Below are 8 crystals of space group I4/mcm. For each, the table gives formation energy and volume per atom as calculated with r2SCAN in VASP 6.6.1.

```
crystal  formation energy (eV/atom)  volume per atom (Å³)
RbAgF3                       −2.089                 16.51
SrPbO3                       −1.931                 14.86
Hf2Ge                        −0.724                 19.09
TiV4Si3                      −0.585                 13.24
GaS                          −0.543                 21.17
RbN3                          1.169                 31.00
KN3                           1.213                 27.88
NaN3                          1.228                 19.22
```

Volume per atom and formation energy tend to rise together. Where the volume per atom is larger, the formation energy is mostly higher. An example that breaks the trend is RbAgF3, whose volume per atom of 16.51 Å³ is larger than the 13.24 Å³ of TiV4Si3, but whose formation energy of −2.089 eV/atom is lower than the −0.585 eV/atom of TiV4Si3. The largest volume per atom is that of RbN3, at 31.00 Å³. The smallest volume per atom is that of TiV4Si3, at 13.24 Å³.